We calculated the density of states near the Fermi level, lattice parameter a and density for 9 crystals of space group P-4m2 that contain silicon and collected the results in the table below. The method was PBE, and the program was VASP.

```
crystal      DOS within 0.2 eV of the Fermi level (states/eV per atom)  a (Å)  density (g/cm³)
SiGe2C                                                            0.07   3.61              4.5
Hf2CoNi3Si4                                                       0.57   3.74              8.6
SiGe2Sn                                                           0.03   4.16              4.7
Si2GeC                                                            0.19   3.46              3.8
Co2PdPtSi2                                                        0.51   3.90              9.5
Si3C                                                              0.12   3.44              2.7
La2FeCoSi2                                                        0.53   4.03              6.2
HfSiGe2                                                           0.44   4.02              5.8
Hf2CoPt3Si4                                                       0.55   3.90             12.0
```

Of all the crystals, Hf2CoNi3Si4 had the highest density of states near the Fermi level (0.57 states/eV per atom), while SiGe2Sn had the lowest (0.03 states/eV per atom). The density and the density of states near the Fermi level tended to move together. Crystals whose density was higher mostly had a density of states near the Fermi level that was higher. The trend did not hold for every pair. SiGe2Sn had the higher density (4.7 g/cm³ against 3.8 g/cm³), yet its density of states near the Fermi level (0.03 states/eV per atom) was lower than that of Si2GeC (0.19 states/eV per atom). We split the table into two groups. The 4 crystals that contain cobalt had a mean density of states near the Fermi level of 0.54 states/eV per atom, and the rest had a mean of 0.17 states/eV per atom. PBE usually gives volumes slightly larger than measured ones, so the densities came out slightly too low.